The table below lists the net spin moment per atom, density of states near the Fermi level and degree of spin polarisation near the Fermi level of 8 crystals that contain molybdenum, which I calculated with SCAN in VASP. I took the geometries from a prior relaxation with PBEsol. Note on the mean atomic mass: it follows from the formula and does not depend on the calculations.

| crystal | net moment per atom (μB) | DOS within 0.2 eV of the Fermi level (states/eV per atom) | mean atomic mass (u) | degree of spin polarisation (%) |
|---|---|---|---|---|
| MoO2 (P4_2/mnm) | 0.67 | 0.191 | 42.6 | 100.0 |
| CoAgMo6 (Pm-3) | 0.29 | 0.808 | 92.8 | 14.6 |
| CoMo (R-3m) | 0.76 | 0.762 | 77.4 | 1.3 |
| TiCo4Mo (F-43m) | 1.10 | 0.712 | 63.3 | 6.8 |
| MoO2 (rutile) | 0.67 | 0.190 | 42.6 | 100.0 |
| CoPtMo6 (Pm-3) | 0.31 | 0.834 | 103.7 | 15.3 |
| Co6WMo (P-6m2) | 0.42 | 0.625 | 79.2 | 22.1 |
| K2MoCl6 (Fm-3m) | 0.22 | 0.549 | 43.0 | 100.0 |

Looking at the degrees of spin polarisation near the Fermi level and densities of states near the Fermi level together, a higher degree of spin polarisation near the Fermi level is mostly accompanied by a lower density of states near the Fermi level. For CoPtMo6 and CoMo, the trend is reversed: CoPtMo6 has the higher degree of spin polarisation near the Fermi level of the two (15.3 % and 1.3 %), but the density of states near the Fermi level of CoPtMo6 (0.834 states/eV per atom) is higher than that of CoMo (0.762 states/eV per atom). I find a mean degree of spin polarisation near the Fermi level of 12.0 % for the 5 crystals that contain cobalt, and 100.0 % for the rest.